For 15 crystals of space group R-3m, the table lists elastic constant C33, shear modulus and bulk modulus. These are calculated values, obtained with MACE-MPA-0 in MACE. The mean atomic mass follows from the formula alone and needs no calculation of this kind.

```json
[
  {"crystal": "Si5CN8", "C33 (GPa)": 671.97, "mean atomic mass (u)": 18.9, "shear modulus (GPa)": 166.47, "bulk modulus (GPa)": 294.84},
  {"crystal": "TiNbO4", "C33 (GPa)": 268.73, "mean atomic mass (u)": 34.1, "shear modulus (GPa)": 61.13, "bulk modulus (GPa)": 235.26},
  {"crystal": "FeNiSi4", "C33 (GPa)": 241.43, "mean atomic mass (u)": 37.8, "shear modulus (GPa)": 42.41, "bulk modulus (GPa)": 147.48},
  {"crystal": "FeCoSi4", "C33 (GPa)": 268.72, "mean atomic mass (u)": 37.9, "shear modulus (GPa)": 40.89, "bulk modulus (GPa)": 162.90},
  {"crystal": "Sc3S2", "C33 (GPa)": 159.78, "mean atomic mass (u)": 39.8, "shear modulus (GPa)": 49.54, "bulk modulus (GPa)": 83.13},
  {"crystal": "ZrCrN2", "C33 (GPa)": 331.58, "mean atomic mass (u)": 42.8, "shear modulus (GPa)": 104.49, "bulk modulus (GPa)": 222.03},
  {"crystal": "HfNbO4", "C33 (GPa)": 323.97, "mean atomic mass (u)": 55.9, "shear modulus (GPa)": 94.45, "bulk modulus (GPa)": 273.33},
  {"crystal": "Y3In2N5", "C33 (GPa)": 262.64, "mean atomic mass (u)": 56.6, "shear modulus (GPa)": 79.83, "bulk modulus (GPa)": 145.79},
  {"crystal": "Nb2NiRuSi2", "C33 (GPa)": 204.12, "mean atomic mass (u)": 67.0, "shear modulus (GPa)": 41.06, "bulk modulus (GPa)": 130.95},
  {"crystal": "Ni4CuPdSn2", "C33 (GPa)": 263.78, "mean atomic mass (u)": 80.3, "shear modulus (GPa)": 28.21, "bulk modulus (GPa)": 153.10},
  {"crystal": "TaNbIn2Fe4", "C33 (GPa)": 299.01, "mean atomic mass (u)": 90.9, "shear modulus (GPa)": 77.01, "bulk modulus (GPa)": 167.38},
  {"crystal": "NiCu2Pt", "C33 (GPa)": 270.76, "mean atomic mass (u)": 95.2, "shear modulus (GPa)": 65.37, "bulk modulus (GPa)": 169.26},
  {"crystal": "HfTaSi2", "C33 (GPa)": 183.92, "mean atomic mass (u)": 103.9, "shear modulus (GPa)": 67.64, "bulk modulus (GPa)": 123.30},
  {"crystal": "BaSnTe2", "C33 (GPa)": 53.04, "mean atomic mass (u)": 127.8, "shear modulus (GPa)": 18.79, "bulk modulus (GPa)": 33.41},
  {"crystal": "LaNd", "C33 (GPa)": 62.63, "mean atomic mass (u)": 141.6, "shear modulus (GPa)": 18.08, "bulk modulus (GPa)": 27.71}
]
```

Si5CN8 has the highest shear modulus in the table, at 166.47 GPa, and LaNd the lowest, at 18.08 GPa. Broadly, the higher the elastic constant C33, the higher the shear modulus, though the rule is not strict. Take FeCoSi4 and HfTaSi2, which do not fit: the elastic constant C33 of FeCoSi4 is higher (268.72 GPa, against 183.92 GPa for HfTaSi2), whilst its shear modulus is lower (40.89 GPa, against 67.64 GPa). Split the table into the 3 crystals that contain nitrogen and the rest, and the mean shear modulus is 116.93 GPa in the first group and 50.38 GPa in the second.